Computed layer spacing, energy above the bulk and mean nearest-neighbour distance for a set of sheets that contain carbon

The following table gives 6 sheets that contain carbon together with their layer spacing, energy above the bulk and mean nearest-neighbour distance, as obtained from rVV10 calculations run in the unnamed plane-wave code.

```
crystal           form  layer spacing (Å)  energy above the bulk (J/m²)  mean nearest-neighbour distance (Å)
B2TeC         2 layers             6.2025                           0.7                                1.801
FeSn2C6N6     2 layers             5.4533                           0.6                                1.366
Si6GeSn2PbC6  2 layers            14.6889                           0.4                                2.027
Ti2Te2C       3 layers             6.6470                           0.5                                2.401
CoC2S2N2      3 layers             5.7192                           0.3                                1.410
SiPbTeC       2 layers             8.3326                           0.3                                2.163
```

As a rule, though not without exceptions, the crystals whose layer spacing is larger also have a larger mean nearest-neighbour distance. One exception is worth pointing out: Si6GeSn2PbC6 has a larger layer spacing than Ti2Te2C (14.6889 Å against 6.6470 Å), but its mean nearest-neighbour distance is smaller, 2.027 Å compared with 2.401 Å. Of all the crystals in the table, Si6GeSn2PbC6 has the largest layer spacing, at 14.6889 Å, and FeSn2C6N6 the smallest layer spacing, at 5.4533 Å.